Here are 9 films with (11-20) faces, each with its band gap, electron affinity, ionisation energy and surface energy. The numbers come from calculations with PBEsol, run in GPAW.

| crystal | crystal structure | film | band gap (eV) | electron affinity (eV) | ionisation energy (eV) | surface energy (J/m²) |
|---|---|---|---|---|---|---|
| TiZnO3(11-20) | R-3 | 5.1 Å | 2.81 | 4.059 | 6.87 | 1.08 |
| MgZnO2(11-20) | R3m | 8.1 Å | 1.93 | 3.625 | 5.55 | 1.23 |
| CdHgS2(11-20) | P3m1 | 4.2 Å | 1.88 | 4.013 | 5.89 | 0.27 |
| CsRbH2(11-20) | R-3m | 6.4 Å | 1.75 | 1.145 | 2.89 | 0.26 |
| Pb2SeS(11-20) | P3m1 | 4.2 Å | 1.25 | 3.551 | 4.80 | 0.26 |
| Cd2AsI(11-20) | R3m | 9.0 Å | 1.19 | 4.000 | 5.19 | 0.21 |
| TiSiC2(11-20) | R3m | 6.3 Å | 0.76 | 3.542 | 4.30 | 2.12 |
| Sn2PbTe2Se(11-20) | P3m1 | 8.8 Å | 0.59 | 3.983 | 4.58 | 0.33 |
| ZrSiC2(11-20) | P6_3mc | 5.0 Å | 0.16 | 3.687 | 3.85 | 1.78 |

- At the top of the band gap scale sits TiZnO3(11-20), with 2.81 eV. At the bottom sits ZrSiC2(11-20), with 0.16 eV.
- As a rule, the band gap is larger where the ionisation energy is higher.
- The tendency does not hold for Sn2PbTe2Se(11-20) and CsRbH2(11-20). Of the two, Sn2PbTe2Se(11-20) has the higher ionisation energy, at 4.58 eV compared with 2.89 eV. But its band gap of 0.59 eV is smaller than the 1.75 eV of CsRbH2(11-20).